Below are the formation energy, c-axis lattice thermal conductivity at 300 K, density and volume per atom of 15 crystals of three elements. They come from PET-OMAD-S calculations in UPET.

\begin{tabular}{lrrrr}
\hline
crystal & formation energy (eV/atom) & c-axis lattice thermal conductivity at 300 K (W/(m K)) & density (g/cm³) & volume per atom (Å³) \\
\hline
Cd2HgSe3 (P3m1) & -0.441 & 1.15 & 6.464 & 28.36 \\
ScIn3N4 (P3m1) & -0.452 & 33.06 & 6.104 & 15.15 \\
ZnCdTe2 (P3m1) & -0.371 & 3.26 & 5.785 & 31.07 \\
In2SbAs (I-42d) & -0.130 & 9.35 & 5.659 & 31.27 \\
Zn3HgS4 (P-4m2) & -0.657 & 1.93 & 5.291 & 20.59 \\
AlGa2N3 (I-4m2) & -0.895 & 80.63 & 5.207 & 11.08 \\
Cu3SbS4 (I-42m) & -0.264 & 5.58 & 4.828 & 18.94 \\
CdZnS2 (I-42d) & -0.726 & 10.86 & 4.609 & 21.79 \\
CdZnS2 (P-4m2) & -0.716 & 14.01 & 4.599 & 21.84 \\
MgCdSe2 (I-42d) & -0.887 & 3.97 & 4.509 & 27.13 \\
Ga2InP3 (I-4m2) & -0.318 & 31.44 & 4.408 & 21.80 \\
MgZn2S3 (I-4m2) & -1.016 & 12.43 & 3.428 & 20.28 \\
B8PN7 (P3m1) & -0.952 & 198.73 & 3.390 & 6.60 \\
ScAlN2 (P-4m2) & -1.513 & 66.32 & 3.383 & 12.27 \\
AlBP2 (P3m1) & -0.209 & 49.21 & 2.632 & 15.73 \\
\hline
\end{tabular}

Crystals with a larger volume per atom tend to have a lower c-axis lattice thermal conductivity at 300 K. An exception is In2SbAs. Its volume per atom of 31.27 Å³ is larger than the 20.59 Å³ of Zn3HgS4. Its c-axis lattice thermal conductivity at 300 K of 9.35 W/(m K) is higher than the 1.93 W/(m K) of Zn3HgS4. B8PN7 has the highest c-axis lattice thermal conductivity at 300 K, 198.73 W/(m K). Cd2HgSe3 has the lowest c-axis lattice thermal conductivity at 300 K, 1.15 W/(m K). For the 4 crystals that contain nitrogen, the c-axis lattice thermal conductivity at 300 K averages 94.69 W/(m K). The remaining crystals average 13.02 W/(m K).